Below are the ionisation energy, minimum direct gap and mean nearest-neighbour distance of 17 sheets that contain hafnium. The values come from PBE+D3(BJ) calculations done in GPAW, not from measurement.

```json
[
  {"crystal": "HfO2", "form": "2 layers", "ionisation energy (eV)": 7.9, "minimum direct gap (eV)": 5.0, "mean nearest-neighbour distance (Å)": 2.11},
  {"crystal": "ZrHfN2Cl2", "form": "2 layers", "ionisation energy (eV)": 6.6, "minimum direct gap (eV)": 2.3, "mean nearest-neighbour distance (Å)": 2.32},
  {"crystal": "HfS3", "form": "single layer", "ionisation energy (eV)": 5.9, "minimum direct gap (eV)": 1.1, "mean nearest-neighbour distance (Å)": 2.34},
  {"crystal": "HfPtS4", "form": "single layer", "ionisation energy (eV)": 6.0, "minimum direct gap (eV)": 1.1, "mean nearest-neighbour distance (Å)": 2.45},
  {"crystal": "Hf3TiS8", "form": "3 layers", "ionisation energy (eV)": 6.2, "minimum direct gap (eV)": 0.6, "mean nearest-neighbour distance (Å)": 2.49},
  {"crystal": "HfS2", "form": "turned 180°, S over Hf", "ionisation energy (eV)": 6.3, "minimum direct gap (eV)": 2.0, "mean nearest-neighbour distance (Å)": 2.54},
  {"crystal": "ZrHfS4", "form": "2 layers", "ionisation energy (eV)": 6.3, "minimum direct gap (eV)": 1.0, "mean nearest-neighbour distance (Å)": 2.55},
  {"crystal": "Zr2HfS6", "form": "2 layers", "ionisation energy (eV)": 6.4, "minimum direct gap (eV)": 1.2, "mean nearest-neighbour distance (Å)": 2.55},
  {"crystal": "ZrHf2Se2S4", "form": "2 layers", "ionisation energy (eV)": 5.9, "minimum direct gap (eV)": 0.9, "mean nearest-neighbour distance (Å)": 2.57},
  {"crystal": "ZrHf3Se3S5", "form": "single layer", "ionisation energy (eV)": 5.8, "minimum direct gap (eV)": 0.7, "mean nearest-neighbour distance (Å)": 2.58},
  {"crystal": "HfSeS", "form": "parallel, S over S", "ionisation energy (eV)": 5.7, "minimum direct gap (eV)": 1.6, "mean nearest-neighbour distance (Å)": 2.59},
  {"crystal": "Hf2Se3S", "form": "2 layers", "ionisation energy (eV)": 5.6, "minimum direct gap (eV)": 0.5, "mean nearest-neighbour distance (Å)": 2.61},
  {"crystal": "ZrHf3Se7S", "form": "single layer", "ionisation energy (eV)": 5.6, "minimum direct gap (eV)": 0.5, "mean nearest-neighbour distance (Å)": 2.64},
  {"crystal": "ZrHfSnSe6", "form": "single layer", "ionisation energy (eV)": 5.7, "minimum direct gap (eV)": 0.9, "mean nearest-neighbour distance (Å)": 2.66},
  {"crystal": "ZrHf4Se10", "form": "single layer", "ionisation energy (eV)": 5.5, "minimum direct gap (eV)": 0.5, "mean nearest-neighbour distance (Å)": 2.67},
  {"crystal": "HfSnSe4", "form": "single layer", "ionisation energy (eV)": 5.8, "minimum direct gap (eV)": 1.0, "mean nearest-neighbour distance (Å)": 2.69},
  {"crystal": "HfSn3Se8", "form": "3 layers", "ionisation energy (eV)": 6.0, "minimum direct gap (eV)": 0.4, "mean nearest-neighbour distance (Å)": 2.70}
]
```

As a rule, the ionisation energy tends to be lower where the mean nearest-neighbour distance is larger. Compare HfSn3Se8 and HfSeS: HfSn3Se8 has a larger mean nearest-neighbour distance, 2.70 Å against 2.59 Å, and still its ionisation energy of 6.0 eV is higher than the 5.7 eV of HfSeS.